The table lists 17 point defects in crystals that contain mercury. For each crystal it gives the defect formation energy and maximum gap near the Fermi level. All values were calculated with PBEsol in GPAW.

```
crystal      crystal structure                                                                    defect  defect formation energy (eV)  max. gap near the Fermi level (eV)
Zn2CdHgS4                 P3m1                                Zn vacancy (site 2 of 2), cell of 31 atoms                          3.83                               0.886
CdHgSeS                   Pmm2                                        S-on-Hg antisite, cell of 32 atoms                          2.10                               0.204
CdHgSnS4                   I-4                                       Sn-on-Hg antisite, cell of 35 atoms                          0.41                               0.561
Zn2BeHgTe4                  Pm                                         Te interstitial, cell of 33 atoms                          1.41                               0.853
Cd4Hg2SeS5                P3m1                                Cd vacancy (site 4 of 4), cell of 35 atoms                          3.67                               0.377
ZnCd2HgS4                 P3m1                                       Cd-on-Zn antisite, cell of 32 atoms                          0.14                               0.551
MgZnHgTe3                 P3m1                                       Mg-on-Zn antisite, cell of 24 atoms                         −0.91                               0.532
Zn3HgTe2Se2               Pmm2                      Te vacancy (next to 2 Hg and 2 Zn), cell of 31 atoms                          1.45                               0.986
Cd2HgS3                  I-4m2  Hg interstitial, +1% biaxial strain in the (001) plane, cell of 31 atoms                          2.09                               0.529
ZnCdHgTe3                 P3m1                      Te vacancy (next to 3 Hg and 1 Zn), cell of 23 atoms                          1.70                               0.733
Cd3HgS4                   P3m1                         Hg-on-Cd antisite (site 3 of 3), cell of 32 atoms                          0.85                               0.460
Hg3Te2Br2                I2_13                                              Br vacancy, cell of 27 atoms                          2.00                               1.722
Zn3HgS4                   P3m1                                 S vacancy (site 6 of 8), cell of 47 atoms                          3.75                               0.875
Ga2HgS4                    I-4                                          S interstitial, cell of 36 atoms                          1.59                               1.012
ZnHgSeSO8                   Pm                                 O vacancy (site 3 of 6), cell of 23 atoms                          2.56                               1.891
HgZnTe2                    R3m                                       Te-on-Zn antisite, cell of 28 atoms                          2.18                               0.375
HgCdTe2                    R3m               Hg-on-Te antisite (next to 1 Cd and 3 Hg), cell of 28 atoms                          2.00                               0.605
```

The O vacancy in ZnHgSeSO8 has the largest maximum gap near the Fermi level in the table, at 1.891 eV. The S-on-Hg antisite in CdHgSeS has the smallest, at 0.204 eV. The maximum gap near the Fermi level and the defect formation energy seem unrelated in this set. A similar maximum gap near the Fermi level does not mean a similar defect formation energy. The Mg-on-Zn antisite in MgZnHgTe3 and the Hg interstitial in Cd2HgS3 show this. Their maximum gaps near the Fermi level are 0.532 eV and 0.529 eV, their defect formation energies −0.91 eV and 2.09 eV. Consider the 9 crystals that contain cadmium. On average their maximum gap near the Fermi level is 0.545 eV. The other crystals average 1.031 eV. Defects are taken as neutral. The reference for exchanged atoms is the pure elements.